### Crystals of space group F-43m and their density of states near the Fermi level, entropy at 298 K and elastic constant C11

I calculated the density of states near the Fermi level, entropy at 298 K and elastic constant C11 of 8 crystals of space group F-43m with PBEsol, running Quantum ESPRESSO, and set out the values in the table below. I have included the mean atomic mass for reference. It is taken from the formula, not computed.

```
crystal,DOS within 0.2 eV of the Fermi level (states/eV per atom),mean atomic mass (u),entropy at 298 K (J/(K·mol of atoms)),C11 (GPa)
Na2CdPb,0.2,91.40,46,37
Li2AuGe,0.3,70.87,31,90
LiMgCdPd,0.4,62.52,33,90
Li2GaPt,0.3,69.67,28,111
MgAgPdSn,0.3,89.33,43,114
Be5Co,0.5,17.33,13,330
Be5Pd,0.1,25.25,14,353
TaRuWMo,0.7,140.45,34,459
```

The entropy at 298 K ranges from 13 J/(K·mol of atoms) for Be5Co to 46 J/(K·mol of atoms) for Na2CdPb. By and large, mean atomic mass and entropy at 298 K move in the same direction in this table. Consider Li2AuGe and LiMgCdPd. The mean atomic mass is 70.87 u for Li2AuGe and 62.52 u for LiMgCdPd, so Li2AuGe has the higher mean atomic mass. Its entropy at 298 K, however, is lower: 31 J/(K·mol of atoms), as against 33 J/(K·mol of atoms).